The table below lists the formation energy, density, volume per atom and band gap of 16 crystals that contain lead. All values were calculated with HSE06 in VASP.

```
crystal	structure	formation energy (eV/atom)	density (g/cm³)	volume per atom (Å³)	band gap (eV)
Pb2SeS	P-3m1	-0.579	7.813	27.92	0.80
Ba2TiPbO6	Fm-3m	-2.505	7.441	13.96	3.08
SiSnPb2Sb4	I-4	0.192	7.855	27.70	0.00
Cd3PbTe4	P-43m	-0.466	5.697	38.43	1.08
Nb6AlPb	Pm-3	-0.127	9.136	17.98	0.00
Sn2PbTe3	P-3m1	-0.337	6.965	32.88	0.52
SnPb5S6	C2/m	-0.513	7.106	26.23	0.62
SiSnPb2P4	I-4	0.074	5.734	24.80	0.42
TlPbBr3	Pnma	-1.034	6.176	35.02	3.41
SiPbO4	I-4	-1.710	4.457	18.58	3.62
BaSrPb4	P2/m	-0.500	7.991	36.49	0.00
CsPbBr3	Pnma	-1.465	4.871	39.53	3.74
ZnBePbSe3	P3m1	-0.614	5.734	25.02	0.87
Pb4TeSeS2	P2/m	-0.521	7.825	29.16	0.63
SiPbO3	cubic perovskite	-1.835	9.277	10.14	2.83
SrYPb6	Fm-3m	-0.380	9.889	29.80	0.00
```

The formation energy runs from -2.505 eV/atom for Ba2TiPbO6 up to 0.192 eV/atom for SiSnPb2Sb4. There is a tendency here: a larger band gap usually goes along with a lower formation energy. Cd3PbTe4 and Pb4TeSeS2 go against this. With 1.08 eV, Cd3PbTe4 has the larger band gap (for Pb4TeSeS2 it is 0.63 eV), but the formation energy of Cd3PbTe4, -0.466 eV/atom, is higher than that of Pb4TeSeS2, -0.521 eV/atom. On average, the formation energy is -2.017 eV/atom for the 3 crystals that contain oxygen and -0.482 eV/atom for the remaining ones.